Maximum zone-centre phonon frequency without LO shift, longitudinal speed of sound and Debye temperature of crystals of space group C2/m that contain oxygen

Listed here are 12 crystals of space group C2/m that contain oxygen together with their maximum zone-centre phonon frequency without LO shift, longitudinal speed of sound and Debye temperature, which were obtained from rigid-ion Morse calculations in LAMMPS 22 Jul 2025. Unlike the other columns, the mean atomic mass comes from the formula alone, not from the calculations.

| crystal | max. phonon at Γ, no LO shift (cm⁻¹) | longitudinal speed of sound (km/s) | elastic Debye temperature (K) | mean atomic mass (u) |
|---|---|---|---|---|
| Mg4ZnO5 | 665 | 8.5 | 768 | 24.3 |
| Mg3Zn2O5 | 665 | 7.9 | 718 | 28.4 |
| Mg4NiO5 | 666 | 8.7 | 782 | 23.6 |
| MgZn4O5 | 669 | 7.1 | 646 | 36.6 |
| Mg6ZnO7 | 688 | 8.7 | 786 | 23.1 |
| Ba2Sn3O8 | 739 | 4.8 | 315 | 58.4 |
| LiAlCo2O4 | 756 | 7.8 | 702 | 27.0 |
| Sr4GeSnO8 | 878 | 6.0 | 447 | 47.8 |
| Al4SnO8 | 909 | 8.3 | 677 | 27.3 |
| BaZr2O5 | 911 | 6.3 | 468 | 50.0 |
| Al4GeO8 | 954 | 9.0 | 762 | 23.7 |
| Al4SiO8 | 971 | 9.6 | 829 | 20.3 |

Along the series Al4SiO8 971 cm⁻¹, Al4GeO8 954 cm⁻¹, Al4SnO8 909 cm⁻¹, where one element moves down its group, the maximum zone-centre phonon frequency without LO shift decreases at each step. Within this set, the longitudinal speed of sound does not follow the maximum zone-centre phonon frequency without LO shift in any obvious way. A similar maximum zone-centre phonon frequency without LO shift does not guarantee a similar longitudinal speed of sound: Al4SnO8 and BaZr2O5 have 909 cm⁻¹ and 911 cm⁻¹, respectively, but 8.3 km/s and 6.3 km/s.